## Crystals of space group P-43m that contain antimony compared by transverse speed of sound, linear thermal expansion coefficient at 300 K and density

Here we compare 14 crystals of space group P-43m that contain antimony by their transverse speed of sound, linear thermal expansion coefficient at 300 K and density. All values come from calculations with PET-OMAD-S in UPET.

| crystal | transverse speed of sound (km/s) | linear thermal expansion at 300 K (×10⁻⁶/K) | density (g/cm³) |
|---|---|---|---|
| Mg4NiAg3Sb4 | 2.0 | 18 | 6.25 |
| Mg4AgPd3Sb4 | 2.0 | 14 | 6.67 |
| B4Sb3P | 3.6 | 4 | 5.70 |
| Mg4Cu4SnSb3 | 2.6 | 18 | 5.96 |
| Ga4SbN3 | 3.1 | 7 | 6.14 |
| Mg4Cu4Sn3Sb | 2.5 | 17 | 5.92 |
| Nb3VFe4Sb4 | 2.8 | 8 | 8.61 |
| Al3GaSb4 | 2.5 | 4 | 4.57 |
| Mg4Ag3PdSb4 | 1.8 | 18 | 6.38 |
| Mg4Ag3AuSb4 | 1.6 | 18 | 6.78 |
| Mg4Ag4Bi3Sb | 1.4 | 19 | 7.40 |
| Ga4SbAs3 | 2.6 | 7 | 5.38 |
| TaNb3Ru4Sb4 | 2.5 | 6 | 9.77 |
| Sc4Ni3PdSb4 | 2.9 | 10 | 6.93 |

When we move to crystals whose transverse speed of sound is higher, the linear thermal expansion coefficient at 300 K mostly becomes smaller. Compare Sc4Ni3PdSb4 with Al3GaSb4: the transverse speed of sound is 2.9 km/s for Sc4Ni3PdSb4 and 2.5 km/s for Al3GaSb4, while the linear thermal expansion coefficient at 300 K is 10 ×10⁻⁶/K and 4 ×10⁻⁶/K. So the crystal with the higher transverse speed of sound here has the larger linear thermal expansion coefficient at 300 K. Splitting the table, we find a mean linear thermal expansion coefficient at 300 K of 17 ×10⁻⁶/K for the 7 crystals that contain magnesium and of 7 ×10⁻⁶/K for all others.